Calculated band gap, volume per atom and minimum optical phonon frequency of crystals that contain boron

The table holds band gap, volume per atom and minimum optical phonon frequency for 8 crystals that contain boron. The values come from PBE+D4 calculations run in CP2K 2026.2.

| crystal | band gap (eV) | volume per atom (Å³) | min. optical phonon at Γ (cm⁻¹) |
|---|---|---|---|
| GaBPN (P3m1) | 0.6 | 11.8 | 179.38 |
| GaBAsN (P3m1) | 0.0 | 12.8 | 141.33 |
| AlBAs2 (P-6m2) | 0.0 | 21.3 | -236.07 |
| AlBSbAs (P3m1) | 0.6 | 20.6 | 69.47 |
| GaBAsN (P-6m2) | 0.0 | 15.5 | -133.49 |
| AlBN2 (P-6m2) | 2.2 | 11.9 | -49.26 |
| B4PN3 (Imm2) | 0.6 | 10.4 | -199.46 |
| AlBBiAs (P3m1) | 0.3 | 21.9 | 57.40 |

The highest minimum optical phonon frequency in the table belongs to GaBPN (179.38 cm⁻¹), the lowest to AlBAs2 (-236.07 cm⁻¹). In this table, minimum optical phonon frequency and band gap show no clear relation. Mean minimum optical phonon frequency: 62.41 cm⁻¹ for the 3 crystals that contain gallium, -71.58 cm⁻¹ for the rest. As a rule, PBE+D4 yields band gaps below the measured ones. In the table, a negative phonon frequency stands for an imaginary one, and any imaginary frequency means the structure is unstable as given.